### Computed densities of states near the Fermi level for crystals that contain nickel

We calculated the densities of states near the Fermi level of 7 crystals that contain nickel with PBE+SOC in Elk, and the results are listed below. The atomic positions and cell shapes were relaxed in advance, using PBEsol. The mean atomic mass is not a result of the calculations. It follows directly from the formula.

| crystal | structure | DOS within 0.2 eV of the Fermi level (states/eV per atom) | mean atomic mass (u) |
|---|---|---|---|
| MnNi | CsCl type | 0.74 | 56.8 |
| CoNiSe2 | P-3m1 | 0.84 | 68.9 |
| FeNiSe2 | P-3m1 | 1.06 | 68.1 |
| Ni6Si2B | P-62m | 0.44 | 46.6 |
| MnNiSe2 | P-3m1 | 0.44 | 67.9 |
| NiSi2 | fluorite | 0.29 | 38.3 |
| Ni6Sn2B | P-62m | 0.48 | 66.7 |

The mean atomic mass and the density of states near the Fermi level mostly go up together in this table: a higher mean atomic mass usually comes with a higher density of states near the Fermi level. Not every crystal fits, though. MnNiSe2 has a higher mean atomic mass than MnNi (67.9 u against 56.8 u), yet a lower density of states near the Fermi level (0.44 states/eV per atom against 0.74 states/eV per atom). On average, the density of states near the Fermi level is 0.78 states/eV per atom for the 3 crystals that contain selenium and 0.49 states/eV per atom for the rest.